## Computed lattice parameter a, density and formation energy for crystals of space group R-3 that contain selenium

For 8 crystals of space group R-3 that contain selenium, we calculated the lattice parameter a, density and formation energy. The calculations used LDA and were carried out in SIESTA. The mean atomic mass comes from the formula alone, not from the calculations.

```
crystal    a (Å)  mean atomic mass (u)  density (g/cm³)  formation energy (eV/atom)
Zr2TiSe6  6.3069                 78.24              5.7                      -1.328
TiNb2Se6  5.9604                 78.61              6.3                      -0.982
AlGaSe3   6.4200                 66.72              5.4                      -0.681
TiW2Se6   5.7922                 98.82              8.3                      -0.585
TiSn2Se6  6.5987                 84.35              6.0                      -0.572
IrRu3Se8  8.4127                 93.93              8.9                      -0.413
MoSn2Se6  6.7085                 89.69              6.3                      -0.373
Ir3RuSe8  8.4757                109.12             10.1                      -0.268
```

There is a clear tendency here. The lattice parameter a is usually larger when the formation energy is higher. The tendency does not hold for TiW2Se6 and Zr2TiSe6. Of the two, TiW2Se6 has the higher formation energy, at -0.585 eV/atom compared with -1.328 eV/atom. But its lattice parameter a of 5.7922 Å is smaller than the 6.3069 Å of Zr2TiSe6. Of all the crystals here, Ir3RuSe8 has the largest lattice parameter a, at 8.4757 Å. TiW2Se6 has the smallest, at 5.7922 Å.